We calculated the mean nearest-neighbour distance, band gap and ionisation energy of 15 films with (110) faces with PBE, using CP2K. The results are given in the table.

```
crystal        crystal structure                     film  mean nearest-neighbour distance (Å)  band gap (eV)  ionisation energy (eV)
SrTe(110)              rock salt                   18.7 Å                                 3.29          1.518                    3.63
BaS(110)               rock salt                   20.2 Å                                 3.16          1.891                    3.70
InSb(110)            zinc blende                    9.3 Å                                 2.87          0.711                    4.57
In2AsP(110)                    –    9 Å, P at the surface                                 2.59          0.811                    5.03
AgInTe2(110)               I-42d                    9.3 Å                                 2.79          0.996                    5.18
CsTlBrCl(110)               P4mm                    3.4 Å                                 3.15          3.198                    5.21
LiCuCl2(110)                   –   7 Å, Cu at the surface                                 2.33          1.228                    5.32
AlAs(110)            zinc blende                    6.1 Å                                 2.47          0.350                    5.42
AlCuS2(110)                I-42d                    7.6 Å                                 2.24          1.828                    5.44
GaIn2N3(110)                   –  11 Å, Ga at the surface                                 2.06          0.420                    5.59
CdSe(110)            zinc blende                   11.0 Å                                 2.66          1.233                    5.64
Cs2PtBr6(110)                  –   8 Å, Br at the surface                                 2.79          1.567                    6.34
Cs2PbCl6(110)              Fm-3m                    3.8 Å                                 2.80          1.579                    6.98
TiO2(110)               P4_2/mnm                    6.5 Å                                 1.86          2.285                    7.56
SiO2(110)                 rutile                   15.0 Å                                 1.75          3.706                    8.03
```

At 8.03 eV, the ionisation energy of SiO2(110) is the highest in the set. The ionisation energy of SrTe(110) is the lowest, at 3.63 eV. There is a tendency for the ionisation energy to decrease as the mean nearest-neighbour distance increases.

Cs2PbCl6(110) and LiCuCl2(110) go against this tendency. The mean nearest-neighbour distance of Cs2PbCl6(110) is larger (2.80 Å against 2.33 Å), yet its ionisation energy is higher (6.98 eV against 5.32 eV). Cs2PtBr6(110) and AlAs(110) likewise depart from the trend. Of the two, Cs2PtBr6(110) has the larger mean nearest-neighbour distance (2.79 Å and 2.47 Å). The ionisation energy of Cs2PtBr6(110) (6.34 eV) is nonetheless higher than that of AlAs(110) (5.42 eV).